### Computed minimum direct gaps of selected crystals that contain chlorine

Using GLLB-SC in GPAW, I worked out the minimum direct gaps for 8 crystals that contain chlorine, and these calculated values make up the table below. The crystal structures had already been relaxed with r2SCAN+D3(BJ) before these calculations were done. The mean atomic mass in the table is not a calculated result, as it follows directly from the chemical formula.

| crystal | structure | minimum direct gap (eV) | mean atomic mass (u) |
|---|---|---|---|
| HgCl | I4/mmm | 4.2 | 118.0 |
| HfCl4 | P2/c | 6.4 | 64.1 |
| CdCl2 | R-3m | 6.2 | 61.1 |
| BeBrCl | Ima2 | 9.4 | 41.5 |
| ScAlCl6 | R3 | 6.7 | 35.6 |
| MgCl2 | R-3m | 9.5 | 31.7 |
| MgCl2 | Pmma | 8.1 | 31.7 |
| BeCl2 | Ibam | 10.6 | 26.6 |

The minimum direct gap is largest for BeCl2, at 10.6 eV, and smallest for HgCl, at 4.2 eV. Crystals whose minimum direct gap is larger mostly turn out to have a lower mean atomic mass. HfCl4 goes against this. Its minimum direct gap is larger than that of CdCl2 (6.4 eV against 6.2 eV), yet its mean atomic mass is higher (64.1 u against 61.1 u).